## Electron affinity, band gap and ionisation energy calculated for films with (11-20) faces

Listed here are 12 films with (11-20) faces together with their electron affinity, band gap and ionisation energy, which were obtained from r2SCAN calculations in GPAW. Structural relaxation had been carried out separately with PBEsol, prior to the calculations reported here.

| crystal | crystal structure | film | electron affinity (eV) | band gap (eV) | ionisation energy (eV) |
|---|---|---|---|---|---|
| SiC2(11-20) | P-3m1 | 4.4 Å | 4.58 | 0.299 | 4.9 |
| Si2Ge5C(11-20) | P3m1 | 9.4 Å | 4.53 | 0.434 | 5.0 |
| PtTeSe(11-20) | P3m1 | 3.9 Å | 4.00 | 0.486 | 4.5 |
| Al4Ga2Bi3Sb3(11-20) | – | 9 Å, Bi at the surface | 3.80 | 0.720 | 4.5 |
| Al3As2P(11-20) | P3m1 | 9.9 Å | 4.59 | 1.134 | 5.7 |
| HfSiC2(11-20) | P3m1 | 8.3 Å | 2.83 | 1.236 | 4.1 |
| AlGaPN(11-20) | P3m1 | 5.3 Å | 4.22 | 1.411 | 5.6 |
| Al2AsP(11-20) | R3m | 7.9 Å | 4.29 | 1.550 | 5.8 |
| GaAlAs2(11-20) | R3m | 4.0 Å | 3.67 | 2.022 | 5.7 |
| CdS(11-20) | wurtzite | 10.3 Å | 4.13 | 2.187 | 6.3 |
| Ge(11-20) | P6_3/mmc | 4.0 Å, H-capped | 2.55 | 3.044 | 5.6 |
| Na3YCl6(11-20) | R-3 | 10.5 Å | 2.29 | 5.032 | 7.3 |

With 5.032 eV, Na3YCl6(11-20) shows the largest band gap in the table, while the smallest band gap, 0.299 eV, belongs to SiC2(11-20). Moving to entries with a higher ionisation energy, one usually finds that the band gap is larger as well. This does not hold for Si2Ge5C(11-20) compared with HfSiC2(11-20). With a higher ionisation energy, 5.0 eV versus 4.1 eV, Si2Ge5C(11-20) nonetheless has a smaller band gap, 0.434 eV versus 1.236 eV. Al2AsP(11-20) and Ge(11-20) provide a further exception: with 5.8 eV, the ionisation energy of Al2AsP(11-20) is higher than the 5.6 eV of Ge(11-20), while the band gap of Al2AsP(11-20), at 1.550 eV, is smaller than that of Ge(11-20) (3.044 eV). On average, crystals that contain silicon (3 of them) show a band gap of 0.656 eV, and the others one of 1.954 eV. A similar ionisation energy does not guarantee a similar band gap: Al3As2P(11-20) and Ge(11-20) have 5.7 eV and 5.6 eV, respectively, but 1.134 eV and 3.044 eV.